## Single layers that contain sulfur: electron affinity and ionisation energy from calculations

The table below lists 11 single layers that contain sulfur with their electron affinity and ionisation energy. All of these values come from r2SCAN+rVV10 calculations run in VASP.

| crystal | electron affinity (eV) | ionisation energy (eV) |
|---|---|---|
| GeSnSeS | 3.77 | 4.94 |
| Bi2Sb2Te4SeS | 4.37 | 5.30 |
| Ge2Sb2S5 | 4.78 | 5.52 |
| Sb4Se3S3 | 4.94 | 5.72 |
| WS2 | 3.95 | 5.94 |
| Al2SeS | 3.88 | 6.21 |
| PtSnSe2S2 | 4.83 | 6.27 |
| Hf2TiS6 | 5.48 | 6.52 |
| CrSBr | 5.53 | 6.57 |
| HfS2 | 5.07 | 6.71 |
| ZrS2 | 5.26 | 6.79 |

As a rough pattern, crystals with a higher ionisation energy also tend to have a larger electron affinity, though not every pair follows it. One pair that breaks the pattern is Al2SeS and Ge2Sb2S5. The ionisation energy of Al2SeS is 6.21 eV and that of Ge2Sb2S5 is 5.52 eV, yet the electron affinity of Al2SeS, 3.88 eV, is smaller than the 4.78 eV of Ge2Sb2S5. Group the crystals into those that contain antimony, 3 of them, and the others. The mean ionisation energy is 5.51 eV for the first group and 6.24 eV for the second.